For 7 single layers, the band gap, ionisation energy and electron affinity were calculated with SCAN. The calculations were performed with GPAW, and the results are collected in the table. The structures used here were obtained from a previous relaxation with r2SCAN.

| crystal | band gap (eV) | ionisation energy (eV) | electron affinity (eV) |
|---|---|---|---|
| BiClO | 3.053 | 7.744 | 4.69 |
| BiIO | 1.785 | 6.586 | 4.80 |
| BiBrO | 2.711 | 7.576 | 4.87 |
| Sn3Se4S2 | 1.213 | 6.451 | 5.24 |
| GeSnSe4 | 0.456 | 6.097 | 5.64 |
| ZrSeS | 1.206 | 6.874 | 5.67 |
| TiSeS | 0.893 | 6.700 | 5.81 |

In general, a higher ionisation energy is accompanied by a larger band gap. This trend is not followed by ZrSeS and BiIO. For ZrSeS, the ionisation energy is 6.874 eV and the band gap is 1.206 eV, while for BiIO they are 6.586 eV and 1.785 eV. Thus the ionisation energy of ZrSeS is higher, but its band gap is smaller.